**Summary of calculated mean nearest-neighbour distance and density in crystals of three elements**

Here we summarize rev-vdW-DF2 calculations in VASP of the mean nearest-neighbour distance and density for 15 crystals of three elements. Note that the mean atomic mass comes from the formula alone, not from the calculations.

```
crystal,structure,mean nearest-neighbour distance (Å),density (g/cm³),mean atomic mass (u)
Sc3B5N8,Pmm2,1.554,3.15,18.8
VP2S6,R3,2.088,2.72,33.9
ReWO6,Amm2,1.819,7.69,58.3
Zr3HfS8,R-3m,2.552,4.28,59.1
CuSnS2,P4mm,2.448,5.07,61.6
Ge2SeS,Pmc2_1,2.486,4.77,64.1
As4IN,P3m1,2.506,5.70,73.4
W2SeS3,P2/m,2.435,8.06,90.5
Sn8Se7S,P1,2.737,5.94,95.9
SnTeSe,P-3m1,2.909,6.45,108.4
TiMo3Te8,P-6m2,2.743,7.30,113.0
GaIn3Te4,P3m1,2.776,5.53,115.6
GePb3C2,P6_3mc,2.395,8.58,119.7
InBi3Se6,R-3m,2.871,7.17,121.6
PdPtTe2,R3m,2.623,10.05,139.2
```

Crystals with a higher density mostly have a higher mean atomic mass as well, though the trend is not strict. The trend does not hold for ReWO6 and GaIn3Te4. With 7.69 g/cm³ against 5.53 g/cm³, ReWO6 has the higher density, and still its mean atomic mass, at 58.3 u, is lower than that of GaIn3Te4, at 115.6 u. Why is GaIn3Te4 less dense than ReWO6 when its atoms are heavier? They take up more room, 34.681 Å³ per atom against 12.572 Å³, and that explains it. In this table, PdPtTe2 has the highest density, at 10.05 g/cm³, and VP2S6 the lowest, at 2.72 g/cm³.